# Computed change in volume per atom and distance to the site's neighbours, chlorine-doped crystals

The table lists the change in volume per atom and distance to the site's neighbours of 6 chlorine-doped crystals, calculated with PBEsol in Quantum ESPRESSO.

| crystal | crystal structure | defect | change in volume (%) | mean distance to neighbours (Å) |
|---|---|---|---|---|
| CdSe | zinc blende | Cl-doped, cell of 32 atoms | 1.27 | 2.79 |
| Sr2ZrTiO6 | I4/m | Cl-doped, cell of 40 atoms | 2.93 | 2.39 |
| NiO | R-3m | Cl-doped, cell of 28 atoms | 3.84 | 2.24 |
| BaO | rock salt | Cl-doped, cell of 32 atoms | 2.40 | 2.99 |
| LiTiO2 | R-3m | Cl-doped, cell of 28 atoms | 4.56 | 2.28 |
| Zr3CN2 | P-3m1 | Cl-doped, cell of 24 atoms | 3.70 | 2.51 |

Cl-doped LiTiO2 has the largest change in volume per atom in the table, 4.56 %, and Cl-doped CdSe the smallest, 1.27 %. The change in volume per atom and the distance to the site's neighbours tend to move in opposite directions. Where the change in volume per atom is larger, the distance to the site's neighbours is mostly smaller. One exception is Cl-doped BaO against Cl-doped CdSe: Cl-doped BaO has the larger change in volume per atom (2.40 % against 1.27 %), yet its distance to the site's neighbours is larger (2.99 Å against 2.79 Å).